The following table contains calculated values: the lattice parameter c, density of states near the Fermi level and mean nearest-neighbour distance of 10 crystals of space group P-62m that contain oxygen, obtained with PBEsol in VASP.

```
crystal	c (Å)	DOS within 0.2 eV of the Fermi level (states/eV per atom)	mean nearest-neighbour distance (Å)
La3TiO6	4.356	0.43	2.118
HfO	3.141	0.03	2.147
Y3CrO6	4.276	0.49	2.037
Y3MnO6	4.185	0.47	2.042
Sc3TiO6	4.053	0.48	1.954
VO	2.862	1.05	1.936
TiO	2.839	0.16	2.001
ZrO	3.166	0.05	2.173
Y3CoO6	4.225	0.58	2.033
Y3TiO6	4.217	0.48	2.045
```

- In general, a higher density of states near the Fermi level goes together with a smaller mean nearest-neighbour distance.
- An exception is Y3TiO6. Its density of states near the Fermi level of 0.48 states/eV per atom exceeds the 0.16 states/eV per atom of TiO, but its mean nearest-neighbour distance, 2.045 Å, is larger than that of TiO, 2.001 Å.
- Of the crystals listed, VO has the highest density of states near the Fermi level, 1.05 states/eV per atom, and HfO the lowest, 0.03 states/eV per atom.